**Calculated density, formation energy, elastic constant C11 and mean nearest-neighbour distance of crystals of space group P3m1**

For 15 crystals of space group P3m1, the density, formation energy, elastic constant C11 and mean nearest-neighbour distance were calculated with PET-OMAD-S+D3(BJ) using UPET. The results are collected in the following table.

| crystal | density (g/cm³) | formation energy (eV/atom) | C11 (GPa) | mean nearest-neighbour distance (Å) |
|---|---|---|---|---|
| Si2SnC3 | 4.9 | 0.1752 | 369 | 1.91 |
| Mg2ZnCdSe4 | 4.5 | -0.8420 | 76 | 2.50 |
| Si4SnC5 | 4.3 | 0.0036 | 419 | 1.90 |
| Mg2ZnCdS4 | 3.4 | -1.1172 | 90 | 2.39 |
| Al3AsPN | 3.3 | -0.4769 | 138 | 2.13 |
| Si5PbC6 | 5.1 | 0.1286 | 403 | 1.90 |
| AlGaInN3 | 5.8 | -0.6809 | 280 | 1.94 |
| Zn3Te2Se | 5.8 | -0.3844 | 94 | 2.51 |
| AlGa2As2P | 4.5 | -0.3265 | 136 | 2.38 |
| Al3In5P4N4 | 4.9 | -0.1856 | 141 | 2.18 |
| YScGaN3 | 6.0 | -1.4386 | 349 | 2.22 |
| MgCdPI | 4.2 | -0.4656 | 74 | 2.54 |
| MgCdHgS3 | 5.1 | -0.7948 | 88 | 2.46 |
| TiSi3C4 | 3.5 | -0.1837 | 403 | 1.89 |
| Al2SbAs | 4.1 | -0.1588 | 101 | 2.50 |

Of the crystals in the table, Si4SnC5 has the highest elastic constant C11 at 419 GPa, and MgCdPI the lowest at 74 GPa. As a rule, the crystals whose mean nearest-neighbour distance is larger are those whose elastic constant C11 is lower. The tendency is not without exceptions. Not every pair follows the trend, however. Zn3Te2Se has a larger mean nearest-neighbour distance than MgCdHgS3, with 2.51 Å compared with 2.46 Å, but its elastic constant C11 of 94 GPa is higher than the 88 GPa of MgCdHgS3. Averaged over the 4 crystals that contain silicon, the elastic constant C11 is 398 GPa. For the others, the average is 142 GPa.